## Mean nearest-neighbour distance and ionisation energy for a set of films that contain scandium

The following table contains the mean nearest-neighbour distance and ionisation energy of 11 films that contain scandium. All values are calculated, using PBEsol in the unnamed code.

```
crystal,crystal structure,film,mean nearest-neighbour distance (Å),ionisation energy (eV)
Sc5AlN6(100),C2/m,13.2 Å,2.1429,3.381
ScGa2InN4(11-20),P3m1,8.4 Å,1.9622,4.938
Sc2SeS2(100),I-4m2,11.3 Å,2.4460,5.701
ScIn2Cu3O6(010),C2/m,14.8 Å,1.8900,4.390
ScInS2(11-20),P6_3/mmc,9.2 Å,2.5886,4.210
Sc3GaIn2N6(010),C2/m,9.6 Å,2.1131,4.158
ScInSe2(11-20),R3m,7.6 Å,2.6248,4.747
ScInN2(010),Cm,8.9 Å,2.0654,4.552
ScAlIn2N4(010),Cm,5.1 Å,1.9546,4.896
Sc4AlN5(100),I4/m,3.5 Å,2.0400,3.886
Sc2InN3(10-10),P-3m1,14.0 Å,2.1420,3.742
```

Within this set, the mean nearest-neighbour distance shows no evident dependence on the ionisation energy. ScInSe2(11-20) shows the largest mean nearest-neighbour distance, 2.6248 Å, whereas ScIn2Cu3O6(010) shows the smallest, 1.8900 Å.